What you see in the table are the change in volume per atom, distance to the site's neighbours and substitution energy of 15 lutetium-doped crystals, calculated with PBEsol using VASP 6.6.1.

| crystal | crystal structure | defect | change in volume (%) | mean distance to neighbours (Å) | substitution energy (eV) |
|---|---|---|---|---|---|
| Zr3GeO8 | I-42m | Lu-doped, cell of 24 atoms | 1.61 | 2.1615 | 2.43 |
| YbH2 | Pnma | Lu-doped, cell of 48 atoms | -1.07 | 2.1861 | 0.55 |
| YB6 | Pm-3m | Lu-doped, cell of 56 atoms | 0.00 | 3.0032 | 0.83 |
| BaSrPt2As2 | P-3m1 | Lu-doped, cell of 24 atoms | -3.42 | 3.2878 | 0.35 |
| CaMgZn4As4 | P2/m | Lu-doped, cell of 40 atoms | -0.58 | 2.8724 | 0.50 |
| SrO | rock salt | Lu-doped, cell of 32 atoms | -2.18 | 2.3226 | 0.02 |
| Cu2ZnSnS4 | I-42m | Lu-doped, cell of 32 atoms | 0.59 | 2.5179 | -2.74 |
| In2O3 | R-3c | Lu-doped, cell of 30 atoms | 0.58 | 2.2256 | -4.69 |
| SrTiO3 | I4/mcm | Lu-doped, cell of 40 atoms | 3.12 | 2.1167 | 2.53 |
| NaScO2 | I4_1/amd | Lu-doped, cell of 32 atoms | 1.63 | 2.2365 | 0.08 |
| SrCu4As2 | R-3m | Lu-doped, cell of 28 atoms | -3.02 | 3.1827 | 0.24 |
| CdSe | wurtzite | Lu-doped, cell of 36 atoms | 1.61 | 2.6713 | -1.40 |
| Al2O3 | R-3c | Lu-doped, cell of 40 atoms | 3.41 | 2.1474 | 0.50 |
| Sr2NiTeO6 | I4/m | Lu-doped, cell of 30 atoms | 0.01 | 2.4892 | -1.00 |
| BaSrBi6 | P4/mmm | Lu-doped, cell of 32 atoms | -1.35 | 3.4304 | 0.83 |

- As a rough pattern, crystals with a larger change in volume per atom tend to have a smaller distance to the site's neighbours, though not every pair follows it.
- Not every pair fits. For Lu-doped CdSe the change in volume per atom is 1.61 % and for Lu-doped YbH2 it is -1.07 %, so Lu-doped CdSe is ahead there. Its distance to the site's neighbours, however, is larger: 2.6713 Å for Lu-doped CdSe, 2.1861 Å for Lu-doped YbH2.
- There is a further exception when you compare Lu-doped YB6 with Lu-doped SrO. The change in volume per atom of Lu-doped YB6 is larger (0.00 % versus -2.18 %). Its distance to the site's neighbours is nevertheless larger, 3.0032 Å against 2.3226 Å for Lu-doped SrO.

We treat the defects as neutral, and the energies refer to exchanging atoms with the pure elements.